**Calculated volume per atom and density for crystals of space group Amm2 that contain gold**

Below you'll find volume per atom and density for 9 crystals of space group Amm2 that contain gold. These are calculated values. I used MACE with MACE-MPA-0. The mean atomic mass is not a result of the runs. It comes from the formula.

\begin{tabular}{lrrr}
\hline
crystal & mean atomic mass (u) & volume per atom (Å³) & density (g/cm³) \\
\hline
Au4SiPbSb4 & 151.0 & 26.528 & 9.45 \\
In4Au4SnSb3 & 144.3 & 26.067 & 9.19 \\
In2Ag8AuSb & 117.6 & 19.577 & 9.98 \\
YNbCoAu & 109.4 & 19.095 & 9.52 \\
Na12CuAgAu2O8 & 40.4 & 18.266 & 3.67 \\
Cu2Ag3AuSn2 & 110.6 & 17.957 & 10.23 \\
Ni3Au3Sn2 & 125.6 & 16.482 & 12.65 \\
CuAu & 130.3 & 16.094 & 13.44 \\
CoAuB2 & 69.4 & 10.092 & 11.42 \\
\hline
\end{tabular}

- For volume per atom, Au4SiPbSb4 is at the top with 26.528 Å³. CoAuB2 is at the bottom with 10.092 Å³.
- If you sort by volume per atom, the density mostly drops as you go. A larger volume per atom tends to mean a lower density.
- Compare Au4SiPbSb4 with Na12CuAgAu2O8. Au4SiPbSb4 has a larger volume per atom (26.528 Å³ against 18.266 Å³). Its density, though, is higher: 9.45 g/cm³ against 3.67 g/cm³.
- Au4SiPbSb4 has more room per atom than Na12CuAgAu2O8 but is still denser. Its atoms are heavier on average, 151.0 u against 40.4 u. That explains it.
- A similar volume per atom doesn't mean a similar density. Na12CuAgAu2O8 has 18.266 Å³ and Cu2Ag3AuSn2 has 17.957 Å³, yet their densities are 3.67 g/cm³ and 10.23 g/cm³.